The table lists 7 crystals that contain oxygen. For each, it gives the band gap, mean nearest-neighbour distance and density. The values were calculated with rSCAN in VASP.

| crystal | band gap (eV) | mean nearest-neighbour distance (Å) | density (g/cm³) |
|---|---|---|---|
| BPO4 (I-4) | 8.3 | 1.4708 | 2.8 |
| Li2AlGaO4 (C2/m) | 5.7 | 1.9672 | 4.3 |
| SiGeO4 (I-4) | 5.4 | 1.6413 | 3.0 |
| Nb2SnPb3O9 (Pm) | 2.2 | 2.0488 | 7.6 |
| ZnO (P4_2/mnm) | 1.2 | 1.9414 | 5.5 |
| Mn3WO6 (R-3) | 1.1 | 1.9676 | 6.3 |
| BaZrFe2O6 (P4/mmm) | 0.0 | 2.0469 | 6.4 |

- Band gap and density tended to move in opposite directions. A larger band gap usually came with a lower density.
- Compare Nb2SnPb3O9 with Mn3WO6. The band gap of Nb2SnPb3O9 was 2.2 eV, that of Mn3WO6 was 1.1 eV. The density came to 7.6 g/cm³ and 6.3 g/cm³. So the density of Nb2SnPb3O9 was higher, against the tendency.
- The largest band gap belonged to BPO4. It came to 8.3 eV. The smallest belonged to BaZrFe2O6, at 0.0 eV.